## Table: elastic constant C33 and lattice parameter a of crystals of space group P3m1 that contain sulfur

The table lists the elastic constant C33 and lattice parameter a of 10 crystals of space group P3m1 that contain sulfur, calculated with PBEsol in VASP.

```
crystal     C33 (GPa)   a (Å)
Mg2HgTe2S        68.4  4.3910
CaHfS3           73.6  4.2998
Cd2HgTeS2        83.9  4.2821
Mg3Se2S          84.1  4.1267
Mg3CdSeS3        87.3  4.0872
CdHgSeS          88.4  4.2380
MgCd2SeS2        89.3  4.1448
ZnCd2TeS2       101.4  4.1458
Zn2Hg2SeS3      120.6  4.0082
BeCd3Se2S2      123.4  4.0277
```

In general, a larger lattice parameter a goes with a lower elastic constant C33 in this table. ZnCd2TeS2 is an exception to this: its lattice parameter a is larger than that of Mg3CdSeS3 (4.1458 Å against 4.0872 Å), yet its elastic constant C33 is higher (101.4 GPa against 87.3 GPa). BeCd3Se2S2 shows the highest elastic constant C33 in the table (123.4 GPa). The lowest elastic constant C33 belongs to Mg2HgTe2S (68.4 GPa).